**Crystals of three elements compared by mean nearest-neighbour distance and density**

The 14 crystals of three elements in this table are compared by mean nearest-neighbour distance and density. The calculations used r2SCAN+rVV10 and were run in VASP. The mean atomic masses are determined by the formulas, not by the calculations.

| crystal | structure | mean atomic mass (u) | mean nearest-neighbour distance (Å) | density (g/cm³) |
|---|---|---|---|---|
| HfMoN2 | Pmm2 | 75.61 | 2.21 | 11.630 |
| Li2AuPd | Heusler | 79.32 | 2.59 | 9.824 |
| LiAg2Sn | Heusler | 85.35 | 2.85 | 7.957 |
| Hg2SeS | Cm | 128.05 | 2.59 | 7.739 |
| PdMoTe4 | P2/m | 118.80 | 2.70 | 7.664 |
| Ni7PtSi8 | Cm | 51.91 | 2.28 | 7.033 |
| GePb3Se4 | C2/m | 126.26 | 2.66 | 6.962 |
| Sn4Se3S | Pmm2 | 92.98 | 2.86 | 5.831 |
| TaSnS4 | P-6m2 | 71.32 | 2.53 | 5.615 |
| ScGaO3 | R3c | 32.54 | 1.96 | 5.094 |
| Si3GeC4 | Pm-3m | 25.62 | 2.06 | 4.886 |
| LaVO4 | I4_1/amd | 42.31 | 1.84 | 4.666 |
| AlB3Sb4 | Pmm2 | 68.31 | 2.21 | 4.446 |
| BaMg2Sb2 | P-3m1 | 85.89 | 3.02 | 4.430 |

As a rule, a larger mean nearest-neighbour distance goes with a higher mean atomic mass, though not in every case. The tendency does not hold for BaMg2Sb2 and Hg2SeS. The mean nearest-neighbour distance of BaMg2Sb2, 3.02 Å, is larger than that of Hg2SeS, 2.59 Å, but its mean atomic mass, 85.89 u, is lower than the 128.05 u of Hg2SeS.